## Computed values for crystals that contain ruthenium: mean nearest-neighbour distance and density

This table covers 20 crystals that contain ruthenium. For each, the mean nearest-neighbour distance and density were computed with PET-OMat-S. UPET 0.3.1 was used.

```
crystal        structure  mean nearest-neighbour distance (Å)  density (g/cm³)
Ni2PdRu2Si10         R3m                                 2.39            5.330
Al2CoRu           I4/mmm                                 2.54            7.017
AlCo2Ru          Heusler                                 2.53            8.194
IrRuWMo             Pmmm                                 2.76           15.867
Ru3W            P6_3/mmc                                 2.70           14.101
CoNiRu2           P4/mmm                                 2.53           10.695
Ru4Ge3Pb              R3                                 2.52           10.849
CoPtRuSi6          P-3m1                                 2.37            6.540
RuW2               P-3m1                                 2.70           16.680
CoPt2RuSi8          P2/m                                 2.38            7.097
Ni3Ru         Cu3Au type                                 2.54            9.871
DyRuSi              Pnma                                 2.62            8.996
Nb2AgRu3            R-3m                                 2.70           10.237
Ru2SnPb3O9        P4/mmm                                 2.17            9.136
Y2Fe3Ru3Si4         P2/m                                 2.49            6.958
Nb3Ru2N5            R-3m                                 2.15            8.722
CrInCuRu            P4mm                                 2.59            8.942
IrRu                R-3m                                 2.69           17.207
CoRu3Si4              Pm                                 2.40            7.458
MnCo2RuPb2         P-3m1                                 2.67           12.017
```

At the top of the range in mean nearest-neighbour distance stands IrRuWMo, with 2.76 Å. At the bottom stands Nb3Ru2N5, with 2.15 Å. The density and the mean nearest-neighbour distance tend to rise together. A higher density is mostly found with a larger mean nearest-neighbour distance. Ru2SnPb3O9 is an exception. Its density is higher than that of Al2CoRu (9.136 g/cm³ against 7.017 g/cm³). Yet its mean nearest-neighbour distance, 2.17 Å, is smaller than that of Al2CoRu, 2.54 Å. The same kind of deviation is also seen when Ru4Ge3Pb is compared with DyRuSi. A higher density is computed for Ru4Ge3Pb (10.849 g/cm³ against 8.996 g/cm³). Even so, a smaller mean nearest-neighbour distance is computed for Ru4Ge3Pb (2.52 Å) than for DyRuSi (2.62 Å).